## Point defects in crystals that contain titanium: change in volume per atom, distance to the site's neighbours and density of states near the Fermi level

We report calculated change in volume per atom, distance to the site's neighbours and density of states near the Fermi level for 12 point defects in crystals that contain titanium. Calculations used r2SCAN+D3(BJ) in the unnamed plane-wave code.

```
crystal      crystal structure                                             defect  change in volume (%)  mean distance to neighbours (Å)  DOS within 0.4 eV of the Fermi level (states/eV per atom)
Ba3TiTa2O9               P-3m1                          N-doped, cell of 45 atoms                   0.0                            1.977                                                      0.230
TiNb2PtS8                 P3m1                          W-doped, cell of 48 atoms                  -0.4                            2.441                                                      0.347
TiNbB2                    Amm2                         Mg-doped, cell of 28 atoms                   0.6                            2.457                                                      0.365
ZrTiSe4                   P2/m                          S-doped, cell of 24 atoms                  -0.7                            2.475                                                      0.169
TiMo3Te2Se6               Imm2                         Br-doped, cell of 24 atoms                  -0.9                            2.585                                                      0.303
TiSe2                CdI2 type                         Hf-doped, cell of 27 atoms                   1.9                            2.629                                                      0.270
TiRu                 CsCl type                         Mo-doped, cell of 32 atoms                   0.0                            2.646                                                      0.347
TiTe2                CdI2 type                         Ga-doped, cell of 27 atoms                   1.0                            2.803                                                      0.452
TiNbAl6                   C2/m                         In-doped, cell of 24 atoms                   1.7                            2.859                                                      0.299
Ti3In                 P6_3/mmc                         Zn-doped, cell of 24 atoms                  -1.6                            2.860                                                      1.129
Ti                        Cmmm  4.17% Hf, +3% biaxial strain in the (10-10) plane                   0.7                            3.032                                                      1.006
Ti2In5                  P4/mbm                                             25% Zr                   2.7                            3.070                                                      0.596
```

Crystals with a larger distance to the site's neighbours tend to have a higher density of states near the Fermi level. In-doped TiNbAl6 deviates from this trend: its distance to the site's neighbours (2.859 Å) exceeds that of Mg-doped TiNbB2 (2.457 Å), yet its density of states near the Fermi level (0.299 states/eV per atom) is lower than that of Mg-doped TiNbB2 (0.365 states/eV per atom). A second exception is Hf-doped TiSe2 against W-doped TiNb2PtS8: the distance to the site's neighbours of Hf-doped TiSe2 is larger (2.629 Å against 2.441 Å), yet its density of states near the Fermi level is lower (0.270 states/eV per atom against 0.347 states/eV per atom). Zn-doped Ti3In has the highest density of states near the Fermi level in the table (1.129 states/eV per atom), and S-doped ZrTiSe4 has the lowest density of states near the Fermi level (0.169 states/eV per atom). Distance to the site's neighbours is almost the same for In-doped TiNbAl6 and Zn-doped Ti3In (2.859 Å, 2.860 Å), whereas their density of states near the Fermi level values are 0.299 states/eV per atom and 1.129 states/eV per atom. The density of states near the Fermi level averages 0.247 states/eV per atom over the 3 entries that contain selenium and 0.530 states/eV per atom over all other entries.